# Calculated bulk modulus and formation energy of crystals of space group Cm that contain phosphorus

Listed below are 14 crystals of space group Cm that contain phosphorus with their bulk modulus and formation energy, all calculated with PET-OMAD-S using UPET.

| crystal | bulk modulus (GPa) | formation energy (eV/atom) |
|---|---|---|
| GaIn4Sb3AsP | 49 | -0.12 |
| Ga3InBiSb2P | 49 | -0.07 |
| AlIn2Sb2P | 52 | -0.13 |
| In4SbAs2P | 52 | -0.15 |
| Al2GaSb2P | 59 | -0.22 |
| Al2InBiP2 | 60 | -0.21 |
| Al3In3As5P | 62 | -0.31 |
| AlGa2As2P | 70 | -0.38 |
| Al3As2P | 72 | -0.47 |
| In4B2AsP5 | 81 | -0.07 |
| ScAl2B5P8 | 100 | -0.21 |
| Al6As2PN3 | 111 | -0.70 |
| AlB5P6 | 142 | -0.31 |
| TaNbWP3 | 204 | -0.88 |

For the 7 crystals that contain indium, the mean formation energy is -0.15 eV/atom, against -0.45 eV/atom for the rest. In general, the formation energy is lower where the bulk modulus is higher. The tendency does not hold for In4B2AsP5 and Al2GaSb2P. Although In4B2AsP5 has a higher bulk modulus, 81 GPa against 59 GPa, its formation energy of -0.07 eV/atom is higher than the -0.22 eV/atom of Al2GaSb2P. The tendency likewise fails for ScAl2B5P8 and Al3In3As5P. With 100 GPa, ScAl2B5P8 exceeds Al3In3As5P (62 GPa) in bulk modulus, yet the formation energy of ScAl2B5P8 (-0.21 eV/atom) is higher than that of Al3In3As5P (-0.31 eV/atom).